### Crystals of space group Pmm2: mean nearest-neighbour distance, formation energy and maximum atomic spin moment

The 7 crystals of space group Pmm2 in the table come with their mean nearest-neighbour distance, formation energy and maximum atomic spin moment. These are PBE results from VASP. The mean atomic mass is not a calculated result. It follows from the formula.

```
crystal       mean atomic mass (u)  mean nearest-neighbour distance (Å)  formation energy (eV/atom)  max. spin moment of an atom (μB)
CoIrSiGe                        88                               2.4027                      -0.237                              0.60
CoNiCu2                         61                               2.4847                       0.054                              1.67
CoNiSn2                         89                               2.5544                       0.034                              0.50
Co2RhIr                        103                               2.5766                       0.032                              1.52
Fe3Ni4Pd2Pt3                   100                               2.5802                      -0.119                              3.15
FeCoNi3Pt3                     110                               2.6050                      -0.116                              3.05
MnAuIr2                        159                               2.6568                       0.070                              3.48
```

- Of all entries, MnAuIr2 has the largest mean nearest-neighbour distance, 2.6568 Å. CoIrSiGe has the smallest one, 2.4027 Å.
- On the whole, the mean atomic mass is higher in crystals whose mean nearest-neighbour distance is larger.
- Compare CoNiCu2 (mean nearest-neighbour distance 2.4847 Å, mean atomic mass 61 u) with CoIrSiGe (mean nearest-neighbour distance 2.4027 Å, mean atomic mass 88 u). Here the crystal with the larger mean nearest-neighbour distance has the lower mean atomic mass.